### Calculated electron affinity, surface energy and band gap of films with (010) faces

The 9 films with (010) faces in the table are listed with their electron affinity, surface energy and band gap. These were obtained from calculations with PBE in Quantum ESPRESSO.

```
crystal,crystal structure,film,electron affinity (eV),surface energy (J/m²),band gap (eV)
LiLa2RuO6(010),P2_1/c,5.8 Å,4.17,1.042,0.65
MgZnO2(010),C2/m,7.6 Å,4.02,1.722,0.81
Al2GaAsP2(010),Imm2,7.9 Å,4.20,0.764,1.20
MgZn2CdO4(010),Cm,8.4 Å,4.48,0.855,1.32
Cd3TeSeS(010),Cm,6.6 Å,4.06,0.270,1.52
AlGa2N3(010),Imm2,14.3 Å,3.86,1.726,1.99
Ti2N2O(010),Cmc2_1,6.1 Å,2.76,1.326,2.06
GaAlN2(010),Pmc2_1,16.5 Å,3.54,1.631,2.21
La4S5O(010),Cm,4.3 Å,2.79,0.530,2.39
```

In the table, La4S5O(010) has the largest band gap, at 2.39 eV, and LiLa2RuO6(010) has the smallest band gap, at 0.65 eV. The band gap tends to fall as the electron affinity rises.

Compare MgZn2CdO4(010) with LiLa2RuO6(010): the electron affinity is 4.48 eV and 4.17 eV, so MgZn2CdO4(010) has the larger electron affinity. The band gap of MgZn2CdO4(010) (1.32 eV) is nevertheless larger than that of LiLa2RuO6(010) (0.65 eV). For the 3 crystals that contain nitrogen, the band gap averages 2.09 eV, compared with 1.31 eV for all others.